A table of formation energy, mean nearest-neighbour distance and band gap for crystals that contain cadmium

The following table gives 10 crystals that contain cadmium together with their formation energy, mean nearest-neighbour distance and band gap, as obtained from r2SCAN calculations run in the unnamed code.

| crystal | formation energy (eV/atom) | mean nearest-neighbour distance (Å) | band gap (eV) |
|---|---|---|---|
| Zn2Cd2SeS3 (Amm2) | -0.86 | 2.415 | 1.533 |
| Ga2CdSe4 (I-4) | -0.75 | 2.456 | 1.955 |
| Cd2Ge (antifluorite) | 0.09 | 2.828 | 0.000 |
| CdGeAsP (I2_12_12_1) | -0.16 | 2.428 | 0.669 |
| Lu2CdSiO6 (R-3) | -2.96 | 1.922 | 3.807 |
| Th8CdCu3 (P422) | -0.07 | 3.003 | 0.000 |
| CdSiO3 (Imm2) | -2.11 | 1.857 | 2.269 |
| Cd8Cu3Pt (Pm-3m) | 0.02 | 2.703 | 0.000 |
| Cd3Cl4F2 (I4/mmm) | -1.59 | 2.342 | 3.224 |
| Cd2Pt (antifluorite) | -0.30 | 2.763 | 0.000 |

The mean nearest-neighbour distance ranges from 1.857 Å for CdSiO3 up to 3.003 Å for Th8CdCu3. Crystals with a larger band gap tend to have a smaller mean nearest-neighbour distance, although the trend is not strict. One exception is worth pointing out: Ga2CdSe4 has a larger band gap than Zn2Cd2SeS3 (1.955 eV against 1.533 eV), but its mean nearest-neighbour distance is larger, 2.456 Å compared with 2.415 Å.